### Minimum direct gaps of crystals of two elements

Calculations with RPBE, run in GPAW, provide the minimum direct gaps of the 7 crystals of two elements in the table below. Before these calculations, the crystal structures were relaxed with PBE+D3(BJ). We take the mean atomic mass from the chemical formula. No calculation is needed for it.

```
crystal	structure	minimum direct gap (eV)	mean atomic mass (u)
Nb2O5	Pbam	2.638	37.97
Nb2O5	Pmmn	2.980	37.97
ZrCl4	C2/c	3.555	46.60
BiF5	I4/m	2.350	50.66
ZrS2	CdI2 type	1.345	51.78
MoS2	P6_3/mmc	1.683	53.36
WS2	P6_3/mmc	1.832	82.65
```

The minimum direct gap ranges from 1.345 eV for ZrS2 to 3.555 eV for ZrCl4. When we move to crystals whose mean atomic mass is higher, the minimum direct gap mostly becomes smaller. The tendency does not hold for WS2 and ZrS2. Although WS2 has a higher mean atomic mass (82.65 u against 51.78 u), its minimum direct gap is larger than that of ZrS2 (1.832 eV against 1.345 eV). The mean minimum direct gap is 1.620 eV among the 3 crystals that contain sulfur, compared with 2.881 eV among the others.